# Calculated densities of states near the Fermi level for crystals that contain boron

Calculated values only: densities of states near the Fermi level of 6 crystals that contain boron, obtained with GPAW at the r2SCAN+D3(BJ) level. The crystal structures were relaxed beforehand with PBE. Unlike the other columns, the mean atomic mass needs no calculation, only the formula.

```
crystal      structure  mean atomic mass (u)  DOS within 0.2 eV of the Fermi level (states/eV per atom)
Al3B5C            Amm2                    16                                                      0.161
Al3GeB5           Amm2                    23                                                      0.181
Be2B      antifluorite                    10                                                      0.236
GaCuBTe4           I-4                    93                                                      0.382
Al3SiB5           Amm2                    18                                                      0.171
GaInBAs3          P3m1                    70                                                      0.036
```

No clear relation between mean atomic mass and density of states near the Fermi level shows up in this table. Between GaInBAs3 (0.036 states/eV per atom) and GaCuBTe4 (0.382 states/eV per atom) lies the whole spread of density of states near the Fermi level in this table.